We calculate the band gap on the k-point mesh and maximum atomic spin moment of 6 crystals of four elements with r2SCAN, using VASP, and collect the values in the table below. For the structures, we rely on a prior relaxation with PBE+U. Gaps under 0.1 eV are given as zero. The formula fixes the mean atomic mass, so this column does not depend on the calculations. Some of these crystals exist only on paper, and calculations of this kind do not show which of them can be made.

| crystal | gap on the k-point mesh (eV) | max. spin moment of an atom (μB) | mean atomic mass (u) |
|---|---|---|---|
| MnPb2O3F (P4/nmm) | 0.00 | 3.8 | 76.62 |
| V2CrO3F3 (P2_1) | 0.21 | 3.0 | 28.76 |
| BaSr2Cr6O12 (P-6) | 1.27 | 2.9 | 38.88 |
| NbInCo2O6 (P1) | 1.38 | 2.7 | 42.16 |
| BaYNiF7 (C2/c) | 2.59 | 1.8 | 41.79 |
| BaV2Be2O8 (P-3m1) | 3.41 | 0.0 | 29.63 |

The band gap on the k-point mesh ranges from 0.00 eV for MnPb2O3F to 3.41 eV for BaV2Be2O8. Ranked by maximum atomic spin moment, the crystals stand in precisely the opposite order to their ranking by band gap on the k-point mesh.